# Table of formation energy, density of states near the Fermi level and mean nearest-neighbour distance for crystals that contain tantalum

The table holds formation energy, density of states near the Fermi level and mean nearest-neighbour distance for 11 crystals that contain tantalum. The values come from rMS-RPBEl calculations run in VASP.

```json
[
  {"crystal": "TaAu (P4/mmm)", "formation energy (eV/atom)": -0.12, "DOS within 0.2 eV of the Fermi level (states/eV per atom)": 0.6, "mean nearest-neighbour distance (Å)": 2.877},
  {"crystal": "TaPt (P4/mmm)", "formation energy (eV/atom)": -0.71, "DOS within 0.2 eV of the Fermi level (states/eV per atom)": 0.5, "mean nearest-neighbour distance (Å)": 2.792},
  {"crystal": "TaMo2 (P4/mmm)", "formation energy (eV/atom)": -0.16, "DOS within 0.2 eV of the Fermi level (states/eV per atom)": 0.5, "mean nearest-neighbour distance (Å)": 2.751},
  {"crystal": "Ta3Mo2 (R-3m)", "formation energy (eV/atom)": -0.16, "DOS within 0.2 eV of the Fermi level (states/eV per atom)": 0.7, "mean nearest-neighbour distance (Å)": 2.748},
  {"crystal": "TiTaIrMo (F-43m)", "formation energy (eV/atom)": -0.61, "DOS within 0.2 eV of the Fermi level (states/eV per atom)": 0.3, "mean nearest-neighbour distance (Å)": 2.728},
  {"crystal": "Ta2Co (I4/mcm)", "formation energy (eV/atom)": -0.24, "DOS within 0.2 eV of the Fermi level (states/eV per atom)": 0.8, "mean nearest-neighbour distance (Å)": 2.553},
  {"crystal": "Ba2ZrTaO6 (Fm-3m)", "formation energy (eV/atom)": -2.94, "DOS within 0.2 eV of the Fermi level (states/eV per atom)": 0.2, "mean nearest-neighbour distance (Å)": 2.230},
  {"crystal": "Ba2HfTaO6 (Fm-3m)", "formation energy (eV/atom)": -2.96, "DOS within 0.2 eV of the Fermi level (states/eV per atom)": 0.2, "mean nearest-neighbour distance (Å)": 2.229},
  {"crystal": "Ti2TaC3 (Immm)", "formation energy (eV/atom)": -0.87, "DOS within 0.2 eV of the Fermi level (states/eV per atom)": 0.3, "mean nearest-neighbour distance (Å)": 2.181},
  {"crystal": "TaRuPb2O6 (P4/mmm)", "formation energy (eV/atom)": -1.41, "DOS within 0.2 eV of the Fermi level (states/eV per atom)": 0.2, "mean nearest-neighbour distance (Å)": 2.137},
  {"crystal": "TaFePb2O6 (P4/mmm)", "formation energy (eV/atom)": -1.57, "DOS within 0.2 eV of the Fermi level (states/eV per atom)": 0.1, "mean nearest-neighbour distance (Å)": 2.132}
]
```

Mean nearest-neighbour distance and formation energy tend to rise together in this table. Compare TaPt with Ta3Mo2: mean nearest-neighbour distance 2.792 Å against 2.748 Å, formation energy −0.71 eV/atom against −0.16 eV/atom. The mean nearest-neighbour distance of TaPt is larger, yet its formation energy is lower. Mean nearest-neighbour distance ranges from 2.132 Å for TaFePb2O6 to 2.877 Å for TaAu. Calculations of this kind do not show whether all of these crystals can be made. Some exist only on paper.